Calculated band gaps across crystals of two elements

Using r2SCANh in VASP, we calculated the band gaps of 11 crystals of two elements, and the results are listed below. The structures used here had been relaxed beforehand with a different method, HSE06. The mean atomic mass is not a calculated result. It follows directly from the formula.

```
crystal           band gap (eV)  mean atomic mass (u)
MgAs4 (P2_1/c)            0.788                 64.80
In3Os (P4_2/mnm)          0.971                133.67
ZnTe (P6_422)             1.425                 96.49
PbTe (rock salt)          1.477                167.40
In2S3 (R-3c)              1.630                 65.16
Mg2C3 (Pnnm)              2.532                 16.93
SiC (P6_3mc)              3.213                 20.05
ZrO2 (Pca2_1)             5.305                 41.07
AlN (rock salt)           6.282                 20.49
SiO2 (I-42d)              7.304                 20.03
BeO (P4_2/mnm)            9.052                 12.51
```

There is a general tendency for the mean atomic mass to be lower in crystals whose band gap is larger. Exceptions exist. For PbTe, the band gap is 1.477 eV and the mean atomic mass 167.40 u, for MgAs4 they are 0.788 eV and 64.80 u, so the band gap of PbTe is larger while its mean atomic mass is higher. AlN also breaks the pattern relative to Mg2C3. With 6.282 eV, its band gap is larger than the 2.532 eV of Mg2C3, while its mean atomic mass is higher, at 20.49 u compared with 16.93 u. The table spans band gap values from 0.788 eV for MgAs4 up to 9.052 eV for BeO.